Calculated change in volume per atom, maximum atomic spin moment and maximum gap near the Fermi level for carbon-doped crystals

The following 8 carbon-doped crystals were calculated with PBEsol. The program was the unnamed code. The table shows their change in volume per atom, maximum atomic spin moment and maximum gap near the Fermi level.

| crystal | crystal structure | defect | change in volume (%) | max. spin moment of an atom (μB) | max. gap near the Fermi level (eV) |
|---|---|---|---|---|---|
| Ca3LiMgB3N6 | R-3m | C-doped, cell of 28 atoms | 1.2 | 0.2 | 1.510 |
| Al2GaInN4 | P-42m | C-doped, cell of 32 atoms | 0.9 | 0.3 | 1.171 |
| ScAlIn3N5 | R3m | C-doped, cell of 30 atoms | 0.8 | 0.3 | 0.459 |
| HfGe2N4 | Cc | C-doped, cell of 28 atoms | 1.0 | 0.3 | 1.012 |
| AlN | zinc blende | C-doped, cell of 54 atoms | 0.7 | 0.3 | 2.394 |
| ScAl2GaN4 | Pm | C-doped, +3% biaxial strain in the (010) plane, cell of 32 atoms | 0.7 | 0.4 | 1.982 |
| Mg3N2 | P6_3/mmc | C-doped, cell of 70 atoms | 0.7 | 0.5 | 0.678 |
| SrTiO3 | I4/mcm | C-doped, cell of 40 atoms | 1.6 | 1.0 | 0.718 |

We may divide the table into two groups. The 4 crystals that contain aluminium have a mean change in volume per atom of 0.8 %. The others have one of 1.1 %. In this table, the change in volume per atom and the maximum gap near the Fermi level show no clear relation.